# Results for crystals that contain aluminium: formation energy and maximum zone-centre phonon frequency without LO shift

For 6 crystals that contain aluminium, the table lists formation energy and maximum zone-centre phonon frequency without LO shift. These are calculated values, obtained with PBE in VASP.

\begin{tabular}{lrrr}
\hline
crystal & structure & formation energy (eV/atom) & max. phonon at Γ, no LO shift (cm⁻¹) \\
\hline
Al5InSb6 & P31m & -0.15 & 304.26 \\
AlInS3 & R32 & -0.74 & 351.76 \\
Al4NiCu & P4/mmm & -0.23 & 359.33 \\
Al2InP2N & P3m1 & -0.26 & 512.63 \\
Sc2AlN3 & C2/m & -1.59 & 651.76 \\
AlNO4 & I-4 & -1.02 & 917.17 \\
\hline
\end{tabular}

- The formation energy ranges from -1.59 eV/atom for Sc2AlN3 up to -0.15 eV/atom for Al5InSb6.
- On the whole, crystals with a higher formation energy have a lower maximum zone-centre phonon frequency without LO shift, though not without exceptions.
- Al4NiCu goes against this: its formation energy is higher than that of AlInS3 (-0.23 eV/atom against -0.74 eV/atom), yet its maximum zone-centre phonon frequency without LO shift is higher (359.33 cm⁻¹ against 351.76 cm⁻¹).
- The mean formation energy is -0.96 eV/atom for the 3 crystals that contain nitrogen and -0.37 eV/atom for all the others.